### Computed maximum atomic spin moment and density of states near the Fermi level for point defects in crystals that contain nickel

Calculations with HSE06 in the unnamed code supply the maximum atomic spin moment and density of states near the Fermi level of 7 point defects in crystals that contain nickel, which the following table sets side by side. All calculations start from crystal structures that PBEsol has already relaxed.

| crystal | crystal structure | defect | max. spin moment of an atom (μB) | DOS within 0.4 eV of the Fermi level (states/eV per atom) |
|---|---|---|---|---|
| NbNiGe2 | P4/nmm | Nb interstitial, cell of 33 atoms | 0.542 | 0.314 |
| InNi3 | Cu3Au type | Sb-doped, cell of 32 atoms | 0.599 | 0.260 |
| Al2NiO4 | spinel | Ag-doped, cell of 28 atoms | 2.035 | 0.090 |
| FeNi3 | Cu3Au type | Nb-doped, cell of 32 atoms | 3.468 | 0.247 |
| TaNi5 | F-43m | Fe-doped, cell of 24 atoms | 3.499 | 0.439 |
| FeNiPt2 | P4/mmm | 25% Co | 3.709 | 0.255 |
| MnNi3 | Cu3Au type | Pd-doped, cell of 32 atoms | 3.877 | 0.305 |

The maximum atomic spin moment and the density of states near the Fermi level show no clear relation in this table.